For 9 crystals that contain oxygen, the effective hole mass and band gap given below were calculated with RPBE using SIESTA. Before these calculations, the structures were relaxed with PBEsol.

\begin{tabular}{lrrr}
\hline
crystal & structure & hole mass (mₑ) & band gap (eV) \\
\hline
ScNbO4 & P-4m2 & 1.28 & 1.835 \\
SrZrO3 & P6\_3/mmc & 1.62 & 3.392 \\
YNbO4 & P2/c & 1.77 & 3.376 \\
Y2TaNbO8 & P2 & 1.83 & 3.552 \\
Y2TaNbO8 & P-1 & 1.87 & 3.508 \\
MgTa2O6 & P4\_2/mnm & 1.88 & 2.898 \\
YTaO4 & P2/c & 1.94 & 4.037 \\
Ge3CO8 & C2 & 3.07 & 3.551 \\
Sc3InO6 & Cm & 3.07 & 3.641 \\
\hline
\end{tabular}

In most cases the band gap is larger where the effective hole mass is larger. The tendency does not hold for MgTa2O6 and SrZrO3: the effective hole mass of MgTa2O6 is larger (1.88 mₑ against 1.62 mₑ), while its band gap is smaller (2.898 eV against 3.392 eV). Averaged over the 4 crystals that contain niobium, the effective hole mass is 1.69 mₑ, compared with 2.32 mₑ for the rest. With RPBE, calculated band gaps usually come out smaller than measured ones.